For this table I ran VASP 6.6.1 with LDA on 7 crystals that contain manganese and took their maximum atomic spin moment and density of states near the Fermi level from the output. Before these calculations I had relaxed the crystal structures with PBE. The column with the mean atomic mass is taken from the formula, not from the calculations.

```
crystal                    max. spin moment of an atom (μB)  mean atomic mass (u)  DOS within 0.2 eV of the Fermi level (states/eV per atom)
Mn2GaFeC (P4/mmm)                                      1.29                    49                                                       0.85
Nb2MnSi6 (C222)                                        0.69                    45                                                       0.37
MnFeB (Fmmm)                                           0.91                    41                                                       1.36
Mn2Bi2Se2O3 (I4/mmm)                                   3.60                    82                                                       0.43
VMnSb2 (P-3m1)                                         2.81                    87                                                       1.03
LaMnO3 (cubic perovskite)                              3.08                    48                                                       0.26
Mn3Co3Pt2 (P4mm)                                       3.16                    91                                                       1.48
```

As far as I can see, maximum atomic spin moment and mean atomic mass tend to rise together here. Compare MnFeB with Nb2MnSi6. The maximum atomic spin moment of MnFeB is 0.91 μB, that of Nb2MnSi6 0.69 μB, but the mean atomic mass of MnFeB, 41 u, is lower than that of Nb2MnSi6, 45 u. I get the largest maximum atomic spin moment for Mn2Bi2Se2O3 (3.60 μB) and the smallest maximum atomic spin moment for Nb2MnSi6 (0.69 μB).